## Crystals that contain sulfur and their volume per atom and Young's modulus

Listed here are 10 crystals that contain sulfur with their volume per atom and Young's modulus. The values come from calculations with PBE+D3, run in CP2K 2026.2. Mean atomic masses in the table come directly from the formulas, not from the calculations.

| crystal | structure | volume per atom (Å³) | mean atomic mass (u) | Young's modulus (GPa) |
|---|---|---|---|---|
| NaLiS | half-Heusler | 19.142 | 20.7 | 43.6 |
| BaSeS | Cc | 31.317 | 82.8 | 33.7 |
| SnS2 | P6_3mc | 23.209 | 60.9 | 56.4 |
| Mg3ZnSe2S2 | P4/mmm | 19.029 | 45.0 | 124.7 |
| Hg3SeS2 | C2 | 24.834 | 124.1 | 33.1 |
| GaInS3 | R3c | 20.396 | 56.1 | 49.3 |
| SnS2 | Fd-3m | 23.968 | 60.9 | 67.0 |
| AlGaIn2S6 | R3 | 20.048 | 51.9 | 70.6 |
| Mg3ZnS4 | Pm-3m | 17.581 | 33.3 | 138.0 |
| Cd2SeS | P-4m2 | 27.053 | 84.0 | 41.5 |

Crystals with a larger volume per atom tend to have a lower Young's modulus. Against the trend, SnS2 (Fd-3m) combines a larger volume per atom than NaLiS (23.968 Å³ versus 19.142 Å³) with a higher Young's modulus (67.0 GPa versus 43.6 GPa). The Young's modulus ranges from 33.1 GPa for Hg3SeS2 to 138.0 GPa for Mg3ZnS4. NaLiS and Mg3ZnSe2S2 have nearly the same volume per atom, 19.142 Å³ and 19.029 Å³, but clearly different Young's moduli, 43.6 GPa and 124.7 GPa.